## Calculated defect formation energy, outward shift of the neighbours and maximum shift of a host atom for nitrogen vacancies

For 7 nitrogen vacancies, the table gives the defect formation energy, outward shift of the neighbours and maximum shift of a host atom as calculated with SevenNet-l3i5 using SevenNet.

```
crystal    crystal structure                                     defect  defect formation energy (eV)  mean outward shift of neighbours (Å)  max. shift of a host atom (Å)
Hf3Si3N8                  C2  N vacancy (site 3 of 4), cell of 27 atoms                           3.7                                -0.166                          0.305
SiGe5N8                   Pm  N vacancy (site 1 of 8), cell of 27 atoms                           1.7                                -0.155                          0.248
W2MoN3                   R32                N vacancy, cell of 23 atoms                           1.4                                -0.090                          0.189
GaIn3N4                 P3m1  N vacancy (site 3 of 4), cell of 31 atoms                           1.9                                -0.087                          0.116
AlGa4InN6               P3m1  N vacancy (site 5 of 6), cell of 35 atoms                           5.6                                -0.027                          0.357
Zr2Hf2C3N               R-3m                N vacancy, cell of 31 atoms                           3.2                                 0.037                          0.038
Ga2PN                   P3m1  N vacancy (site 1 of 3), cell of 35 atoms                           2.0                                 0.039                          0.455
```

Of the crystals listed, the N vacancy in Ga2PN has the largest outward shift of the neighbours, at 0.039 Å, and the N vacancy in Hf3Si3N8 the smallest, at -0.166 Å. The outward shift of the neighbours does not follow the defect formation energy in any clear way here.

Energies are for neutral defects and refer to the pure elements as the source and sink of atoms.